Below are the outward shift of the neighbours and maximum shift of a host atom of 10 rhodium vacancies. All values come from SevenNet-l3i5 calculations run in SevenNet 0.13.0.

\begin{tabular}{lrrrr}
\hline
crystal & crystal structure & defect & mean outward shift of neighbours (Å) & max. shift of a host atom (Å) \\
\hline
LaRhSi3 & I4mm & Rh vacancy, cell of 24 atoms & -0.12 & 0.4 \\
RhO2 & P4\_2/mnm & Rh vacancy, cell of 23 atoms & 0.14 & 0.2 \\
ZnRh2O4 & spinel & Rh vacancy, cell of 55 atoms & 0.17 & 0.2 \\
CaRh2 & cubic Laves & Rh vacancy, cell of 23 atoms & 0.06 & 0.1 \\
MnAl2FeRh4 & P4/mmm & Rh vacancy, cell of 31 atoms & -0.06 & 0.1 \\
NdRh2Si2 & I4/mmm & Rh vacancy, cell of 24 atoms & -0.08 & 0.1 \\
RhPb2 & I4/mcm & Rh vacancy, cell of 23 atoms & 0.01 & 0.1 \\
YRh2 & cubic Laves & Rh vacancy, cell of 23 atoms & -0.03 & 0.0 \\
PtRh & R-3m & Rh vacancy, cell of 31 atoms & -0.01 & 0.0 \\
Rh & fcc & Rh vacancy, cell of 26 atoms & -0.02 & 0.0 \\
\hline
\end{tabular}

Knowing the maximum shift of a host atom of a crystal here says little about its outward shift of the neighbours. Across the table, the Rh vacancy in ZnRh2O4 is at the top end of the outward shift of the neighbours range with 0.17 Å, and the Rh vacancy in LaRhSi3 is at the bottom end with -0.12 Å.